# Sheets that contain titanium: mean nearest-neighbour distance, energy above the bulk, maximum atomic spin moment and density of states near the Fermi level

This table contains the mean nearest-neighbour distance, energy above the bulk, maximum atomic spin moment and density of states near the Fermi level of 6 sheets that contain titanium. All values were obtained from calculations with PBE+D3(BJ) in the unnamed code.

| crystal | form | mean nearest-neighbour distance (Å) | energy above the bulk (J/m²) | max. spin moment of an atom (μB) | DOS within 0.2 eV of the Fermi level (states/eV per atom) |
|---|---|---|---|---|---|
| Ti2Br3Cl3 | single layer | 2.48 | 0.244 | 0.8 | 0.74 |
| TiCl3 | 3 layers | 2.41 | 0.246 | 0.8 | 0.67 |
| TiBr3 | 2 layers | 2.57 | 0.268 | 0.8 | 0.73 |
| TiVSnS6 | 2 layers | 2.40 | 0.489 | 0.7 | 0.38 |
| TiVTe4 | 2 layers | 2.71 | 0.664 | 1.2 | 0.57 |
| NaTiWO4 | single layer | 2.07 | 0.674 | 0.4 | 0.46 |

As a general tendency, rather than a rule, the crystals with a larger mean nearest-neighbour distance are also those with a larger maximum atomic spin moment. Among these crystals, the mean nearest-neighbour distance is largest for TiVTe4 (2.71 Å) and smallest for NaTiWO4 (2.07 Å).